Crystals of space group R3m that contain phosphorus: mean nearest-neighbour distance, lattice parameter c and minimum direct gap

Calculated values of mean nearest-neighbour distance, lattice parameter c and minimum direct gap for 6 crystals of space group R3m that contain phosphorus follow. Method: r2SCAN, program: unnamed code.

```
crystal     mean nearest-neighbour distance (Å)    c (Å)  minimum direct gap (eV)
In4AsP3                                    2.57  41.2769                     0.68
Ga2In2AsP3                                 2.42  39.8186                     0.89
Ga4InP5                                    2.37  48.1536                     1.53
Ga4AsP3                                    2.37  38.1447                     1.67
Al4AsP3                                    2.38  38.3004                     2.63
B4AsP3                                     1.97  31.8686                     2.98
```

The mean nearest-neighbour distance ranges from 1.97 Å for B4AsP3 to 2.57 Å for In4AsP3. Crystals with a larger mean nearest-neighbour distance mostly have a smaller minimum direct gap. The trend breaks for Al4AsP3 and Ga4InP5. Although the mean nearest-neighbour distance of Al4AsP3 is larger, at 2.38 Å against 2.37 Å, its minimum direct gap of 2.63 eV is larger than the 1.53 eV of Ga4InP5. With mean nearest-neighbour distances of 2.37 Å and 2.38 Å, Ga4AsP3 and Al4AsP3 are almost equal in mean nearest-neighbour distance, while their minimum direct gaps of 1.67 eV and 2.63 eV differ clearly. Going down the group, the mean nearest-neighbour distance follows no single direction: B4AsP3 1.97 Å, Al4AsP3 2.38 Å, Ga4AsP3 2.37 Å, In4AsP3 2.57 Å.